This brief covers 12 crystals with the cubic perovskite structure. Their maximum zone-centre phonon frequency without LO shift, refractive index at 193 nm and reflectance at 589 nm, as listed in the table, were calculated with PBEsol in VASP.

| crystal | max. phonon at Γ, no LO shift (cm⁻¹) | refractive index at 193 nm | reflectance at 589 nm (%) |
|---|---|---|---|
| CsCdF3 | 381.36 | 1.92 | 6.46 |
| RbCdF3 | 418.30 | 1.77 | 5.24 |
| KCdF3 | 437.48 | 1.68 | 4.67 |
| NaCdF3 | 461.70 | 1.48 | 4.08 |
| NbPbO3 | 551.61 | 2.47 | 18.73 |
| BaMoO3 | 560.94 | 2.27 | 74.70 |
| HfPbO3 | 579.95 | 2.18 | 23.17 |
| MoPbO3 | 582.84 | 2.69 | 59.92 |
| CaTiO3 | 588.59 | 2.14 | 22.86 |
| LaGaO3 | 654.63 | 2.95 | 16.69 |
| LaAlO3 | 679.85 | 2.50 | 15.23 |
| YAlO3 | 797.09 | 2.50 | 14.77 |

In general, the refractive index at 193 nm is higher where the maximum zone-centre phonon frequency without LO shift is higher, although the trend is not strict. NaCdF3 and CsCdF3 run against this tendency. The maximum zone-centre phonon frequency without LO shift of NaCdF3 is higher (461.70 cm⁻¹ against 381.36 cm⁻¹), yet its refractive index at 193 nm is lower (1.48 against 1.92). In terms of maximum zone-centre phonon frequency without LO shift, YAlO3 (797.09 cm⁻¹) and CsCdF3 (381.36 cm⁻¹) mark the two ends of the range. The group series NaCdF3 461.70 cm⁻¹, KCdF3 437.48 cm⁻¹, RbCdF3 418.30 cm⁻¹, CsCdF3 381.36 cm⁻¹ shows a steady decrease in maximum zone-centre phonon frequency without LO shift from each member to the next. Of the crystals listed, 4 contain cadmium. Their mean maximum zone-centre phonon frequency without LO shift is 424.71 cm⁻¹, while that of the others is 624.44 cm⁻¹.